**Calculated band gaps for crystals that contain lithium**

Here are 12 crystals that contain lithium with their band gaps, calculated with LDA using GPAW 26.7.0. All structures had been relaxed beforehand with r2SCAN. Keep in mind that the mean atomic mass comes from the formula, not from the calculations.

| crystal | structure | band gap (eV) | mean atomic mass (u) |
|---|---|---|---|
| LiBO2 | P2_1/c | 5.55 | 12.4 |
| LiInO2 | I4_1/amd | 1.87 | 38.4 |
| LiMg2Tl | Heusler | 0.00 | 65.0 |
| LiSbSe2 | Pmmn | 0.24 | 71.7 |
| LiLaTi2O6 | P4/mmm | 1.95 | 33.8 |
| Li2ZrTeO6 | R3 | 3.04 | 32.9 |
| Li2SnO3 | Cmc2_1 | 2.07 | 30.1 |
| LiTaO3 | R3c | 3.71 | 47.2 |
| K5LiSe3 | P-62m | 1.20 | 48.8 |
| Li2TiTeO6 | R3 | 2.41 | 28.5 |
| Li2SnPbO4 | P-6m2 | 0.00 | 50.5 |
| Li2MgGeSe4 | I-42m | 1.56 | 53.3 |

Broadly speaking, a crystal with a larger band gap has a lower mean atomic mass, but the pattern is not strict. Compare LiTaO3 with Li2SnO3. The band gap of LiTaO3 is larger (3.71 eV against 2.07 eV), and still its mean atomic mass of 47.2 u is higher than that of Li2SnO3, which is 30.1 u. A mean band gap of 2.58 eV holds for the 8 crystals that contain oxygen, compared with 0.75 eV for the others.